The change in volume per atom and distance to the site's neighbours of point defects in crystals that contain phosphorus from calculation

Every value in the table below is a calculated one: UPET was used with PET-OMat-S to obtain the change in volume per atom and distance to the site's neighbours of 17 point defects in crystals that contain phosphorus.

| crystal | crystal structure | defect | change in volume (%) | mean distance to neighbours (Å) |
|---|---|---|---|---|
| B3PN2 | Cm | S-doped, cell of 36 atoms | 4.096 | 1.913 |
| Ga3Sb2P | P3m1 | 16.7% Hg | 3.038 | 2.609 |
| Al2PN | P3m1 | 11.1% Sn, −2% biaxial strain in the (0001) plane | 2.306 | 2.575 |
| AlGaIn3P5 | Imm2 | 10% Se | 1.929 | 2.649 |
| LaNi2P2 | I4/mmm | Pt-doped, cell of 25 atoms | 1.734 | 2.429 |
| FeNiP | P-62m | 11.1% As | 1.663 | 2.356 |
| Al2SbP | Pmm2 | Cd-doped, cell of 24 atoms | 1.575 | 2.635 |
| Na4HgP2 | R-3m | Si-doped, cell of 28 atoms | 1.289 | 2.448 |
| GaP | zinc blende | Ta-doped, cell of 32 atoms | 1.094 | 2.419 |
| SrPd2AsP | P4mm | 16.7% K | 0.022 | 3.356 |
| GaIn2AsP2 | P3m1 | Hg-doped, cell of 36 atoms | -0.108 | 2.569 |
| AlB2P3 | Cmc2_1 | Si-doped, cell of 72 atoms | -0.420 | 2.303 |
| TaWMo3P5 | P3m1 | B-doped, cell of 40 atoms | -1.052 | 2.409 |
| Cd2Sn2AsP3 | C2 | Zn-doped, cell of 32 atoms | -1.445 | 2.477 |
| GdP | rock salt | 25% S | -1.733 | 2.853 |
| NbP | WC type | 25% Cr, +1.5% biaxial strain in the (0001) plane | -3.018 | 2.488 |
| Ga3In3As5P | P3m1 | 20% C | -8.362 | 2.302 |

At one end of the range is SrPd2AsP with 16.7% K, whose distance to the site's neighbours is largest in the table at 3.356 Å, and at the other end is S-doped B3PN2, whose distance to the site's neighbours is smallest, at 1.913 Å. If you compare the distance to the site's neighbours with the change in volume per atom crystal by crystal, no clear trend appears.